# Sheets that contain sulfur: band gap and ionisation energy

We calculated the band gap and ionisation energy of 9 sheets that contain sulfur with vdW-DF-cx, using SIESTA 5.4.2. The values are collected below.

| crystal | form | band gap (eV) | ionisation energy (eV) |
|---|---|---|---|
| MoS2 | turned 180°, S over S | 1.567 | 5.727 |
| PtSnS4 | single layer | 1.182 | 6.158 |
| Ge2SeS | 2 layers | 1.075 | 4.738 |
| Sc2Ge2S5 | single layer | 1.073 | 5.994 |
| ZrHf2S6 | single layer | 1.059 | 6.410 |
| HfS2 | 4 layers | 1.002 | 6.353 |
| ZrSn2S6 | single layer | 0.819 | 6.655 |
| ZrTi2S6 | single layer | 0.256 | 6.008 |
| HfSnS4 | single layer | 0.148 | 6.476 |

Across the table the band gap ranges from 0.148 eV for HfSnS4 to 1.567 eV for MoS2. Sorting by band gap roughly reverses the order by ionisation energy: a larger band gap mostly goes with a lower ionisation energy. ZrHf2S6 and ZrTi2S6 break the pattern. ZrHf2S6 has the larger band gap, 1.059 eV to 0.256 eV, but its ionisation energy is higher, 6.410 eV to 6.008 eV. Close in band gap (1.075 eV against 1.059 eV), Ge2SeS and ZrHf2S6 still differ clearly in ionisation energy (4.738 eV against 6.410 eV).